### Calculated density of states near the Fermi level and defect formation energy for point defects in crystals that contain selenium

Using GPAW and PBE+D3(BJ), the density of states near the Fermi level and defect formation energy were calculated for 14 point defects in crystals that contain selenium. The results are tabulated below.

```
crystal    crystal structure                                                                        defect  DOS within 0.4 eV of the Fermi level (states/eV per atom)  defect formation energy (eV)
TiSeS                  P-3m1                                            Se-on-S antisite, cell of 24 atoms                                                      0.292                          0.46
Pt3TeSe5                P3m1                                    Se vacancy (site 4 of 5), cell of 35 atoms                                                      0.312                          1.93
NbMoSe2S2               P3m1                                    S vacancy (next to 3 Nb), cell of 23 atoms                                                      0.305                          3.03
TaWSe3S                 P3m1                                             Se interstitial, cell of 25 atoms                                                      0.158                          2.38
TiSe2              CdI2 type                                             Se interstitial, cell of 28 atoms                                                      0.413                          4.31
TiSn2Se6                 R-3                                           Ti-on-Sn antisite, cell of 36 atoms                                                      0.412                         −2.32
NbSe2               P6_3/mmc                                    Se vacancy (site 2 of 2), cell of 35 atoms                                                      0.564                          1.53
Pt2Se3S                 P3m1                                    Se vacancy (site 1 of 3), cell of 23 atoms                                                      0.310                          2.06
NbWSe4                 P-6m2  Se-on-W antisite, −2.4% biaxial strain in the (0001) plane, cell of 24 atoms                                                      0.580                          4.71
TaW3Se8                P-6m2                              Se-on-W antisite (site 2 of 2), cell of 36 atoms                                                      0.297                          4.38
NbW2MoSe8               Pmm2                                     W vacancy (site 1 of 2), cell of 23 atoms                                                      0.617                          4.90
TaMoSe4                P-6m2                                           Se-on-Mo antisite, cell of 24 atoms                                                      0.534                          4.48
TiWMo2Se8              P-6m2                                    Se vacancy (site 4 of 4), cell of 35 atoms                                                      0.209                          3.38
TaW3SeS7                P3m1                               S-on-W antisite (site 1 of 3), cell of 36 atoms                                                      0.267                          5.37
```

The defect formation energies and densities of states near the Fermi level listed here do not follow each other in any evident way. A mean density of states near the Fermi level of 0.516 states/eV per atom is found for the 4 crystals that contain niobium, against 0.320 states/eV per atom for all other entries. Among the crystals listed, the W vacancy in NbW2MoSe8 has the highest density of states near the Fermi level, at 0.617 states/eV per atom, while the Se interstitial in TaWSe3S has the lowest, at 0.158 states/eV per atom. The defect energies are for neutral defects, with atoms exchanged with the pure elements.